### Crystals of space group P6/mmm that contain platinum: volume per atom and lattice parameter c

For 8 crystals of space group P6/mmm that contain platinum, the volume per atom and lattice parameter c given here were calculated with SevenNet-0, using SevenNet 0.13.0. The mean atomic mass is included for reference. It is derived from the composition, not calculated.

| crystal | volume per atom (Å³) | c (Å) | mean atomic mass (u) |
|---|---|---|---|
| YbPt5 | 18.4 | 4.440 | 191 |
| LaPt5 | 19.1 | 4.449 | 186 |
| YPt5 | 18.5 | 4.470 | 177 |
| CaPt5 | 18.6 | 4.426 | 169 |
| YPt6B2 | 16.9 | 5.568 | 142 |
| SrPt6B2 | 17.3 | 5.503 | 142 |
| CaPt6B2 | 16.8 | 5.517 | 137 |
| NaPt3B | 15.2 | 5.575 | 124 |

For most pairs of crystals in the table, the one with the larger lattice parameter c has the smaller volume per atom. The tendency does not hold for LaPt5 and YbPt5. With a lattice parameter c of 4.449 Å, LaPt5 exceeds YbPt5 (4.440 Å) in this respect, but its volume per atom of 19.1 Å³ is larger than that of YbPt5, which is 18.4 Å³. The 4 crystals that contain boron have a mean lattice parameter c of 5.541 Å, against 4.446 Å for the remaining entries.